### Data brief: band gap and ionisation energy of films that contain indium

The band gap and ionisation energy of 6 films that contain indium were computed at the r2SCAN+SOC level with the unnamed code. The table below gives the results. The crystal structures had been relaxed with PBE before these calculations.

| crystal | crystal structure | film | band gap (eV) | ionisation energy (eV) |
|---|---|---|---|---|
| AlInP2(11-20) | R3m | 4.0 Å | 2.4 | 5.99 |
| In2Te2S(010) | Cm | 4.3 Å | 1.9 | 5.61 |
| AlInSbN(11-20) | P3m1 | 3.9 Å | 1.7 | 5.30 |
| GaInSbP(11-20) | R3m | 6.4 Å | 0.4 | 5.06 |
| InAs(110) | zinc blende | 17.5 Å | 0.6 | 5.05 |
| ScInN2(110) | P4/mmm | 4.6 Å | 0.2 | 3.93 |

The highest ionisation energy in the table belonged to AlInP2(11-20) (5.99 eV), the lowest to ScInN2(110) (3.93 eV). A larger band gap tended to go with a higher ionisation energy. An exception appeared between InAs(110) and GaInSbP(11-20). The band gap was 0.6 eV for InAs(110) and 0.4 eV for GaInSbP(11-20), but the ionisation energy was 5.05 eV and 5.06 eV, so the ionisation energy of InAs(110) was lower.